Density and volume per atom across elemental crystals

The table below lists the density and volume per atom of 9 elemental crystals, calculated with BEEF-vdW in VASP.

```
crystal  structure  density (g/cm³)  volume per atom (Å³)
Pt             fcc           20.332                  15.9
Ru             hcp           12.078                  13.9
Pd             fcc           11.207                  15.8
Pd        P6_3/mmc           11.191                  15.8
Bi            R-3m            8.932                  38.8
Sn            Fmmm            6.845                  28.8
Al             hcp            2.731                  16.4
Kr             fcc            2.696                  51.6
N              P-1            1.081                  21.5
```

Of all the crystals in the table, Pt has the highest density (20.332 g/cm³) and N has the lowest density (1.081 g/cm³). There is a general trend for the density to fall as the volume per atom rises, although it does not hold for every crystal. Bi goes against the trend when set beside Al. Its volume per atom is larger, 38.8 Å³ against 16.4 Å³, while its density is higher, 8.932 g/cm³ against 2.731 g/cm³. One might expect Bi to be less dense than Al, since its volume per atom is larger. Its atoms, however, are heavier on average (209.0 u against 27.0 u), and this outweighs the extra volume. Compare Pt (volume per atom 15.9 Å³, density 20.332 g/cm³) with Pd (P6_3/mmc) (volume per atom 15.8 Å³, density 11.191 g/cm³). The volume per atom nearly agrees, while the density does not.